## A data brief on films that contain palladium: mean nearest-neighbour distance, surface energy, density of states near the Fermi level and work function

The mean nearest-neighbour distance, surface energy, density of states near the Fermi level and work function shown for the following 10 films that contain palladium were obtained by calculation, with PBE as the method and Quantum ESPRESSO as the code.

```
crystal         crystal structure    film  mean nearest-neighbour distance (Å)  surface energy (J/m²)  DOS within 0.2 eV of the Fermi level (states/eV per atom)  work function (eV)
NiPd(100)                    C2/m  17.4 Å                                 2.54                    1.5                                                       1.63               5.027
AuPd(11-20)                  R-3m   7.2 Å                                 2.78                    1.3                                                       0.76               4.910
Cu3Pd2(10-11)                R-3m   9.3 Å                                 2.53                    1.5                                                       0.75               4.720
NiPdB(100)                 Pmn2_1   4.6 Å                                 1.97                    2.0                                                       0.58               4.789
NiPdSi2(010)               Pmc2_1   5.9 Å                                 2.35                    1.7                                                       0.57               4.260
PdIr2(100)                 I4/mmm   4.1 Å                                 2.58                    2.4                                                       1.85               4.895
CoPdAs(010)                  Pnma   3.7 Å                                 2.38                    1.3                                                       0.91               4.671
Ni3Pd(111)             Cu3Au type   6.3 Å                                 2.52                    1.7                                                       1.97               5.020
LaPd2As2(100)              I4/mmm   4.3 Å                                 2.59                    0.8                                                       0.53               4.493
PdPtSbI(11-20)               P3m1   4.2 Å                                 2.67                    0.3                                                       0.64               4.416
```

At 5.027 eV, the work function of NiPd(100) is the largest in the set. At the other end is NiPdSi2(010), with 4.260 eV. As a rule, the density of states near the Fermi level is higher where the work function is larger, though the trend is not strict. Compare NiPdB(100) with CoPdAs(010): the work function is 4.789 eV for NiPdB(100) and 4.671 eV for CoPdAs(010), so NiPdB(100) has the larger work function. Its density of states near the Fermi level, however, is lower, 0.58 states/eV per atom against 0.91 states/eV per atom. Compare AuPd(11-20) (work function 4.910 eV, density of states near the Fermi level 0.76 states/eV per atom) with PdIr2(100) (work function 4.895 eV, density of states near the Fermi level 1.85 states/eV per atom): the first property is nearly equal, the second is not.